**Calculated Fermi velocity, lattice parameter a and density of states near the Fermi level of crystals with the Heusler structure that contain copper**

Calculated values of the Fermi velocity, lattice parameter a and density of states near the Fermi level are given below for 8 crystals with the Heusler structure that contain copper. They were obtained with PBEsol, using CP2K 2026.2. No calculation enters the mean atomic mass, which is fixed by the formula of each crystal.

| crystal | mean Fermi velocity (×10⁵ m/s) | a (Å) | mean atomic mass (u) | DOS within 0.2 eV of the Fermi level (states/eV per atom) |
|---|---|---|---|---|
| ZrCdCu2 | 5.7 | 6.327 | 82.7 | 0.33 |
| ZrCu2Hg | 5.9 | 6.327 | 104.7 | 0.32 |
| ZrCu2Au | 4.9 | 6.219 | 103.8 | 0.51 |
| LiCu2Si | 10.8 | 5.698 | 40.5 | 0.22 |
| Al2CoCu | 5.3 | 5.790 | 44.1 | 0.54 |
| ZrCu2Ag | 4.3 | 6.249 | 81.5 | 0.69 |
| AlCuRu2 | 3.6 | 5.927 | 73.2 | 1.17 |
| ZrAlCu2 | 7.3 | 6.191 | 61.3 | 0.31 |

Averaged over the 5 crystals that contain zirconium, the lattice parameter a amounts to 6.263 Å. For the rest of the table the corresponding mean is 5.805 Å. The lattice parameter a tends to be larger where the mean atomic mass is higher. The tendency does not hold for ZrCu2Au and ZrCdCu2. Here ZrCu2Au has the higher mean atomic mass (103.8 u, against 82.7 u for ZrCdCu2), but its lattice parameter a, 6.219 Å, is smaller than the 6.327 Å found for ZrCdCu2.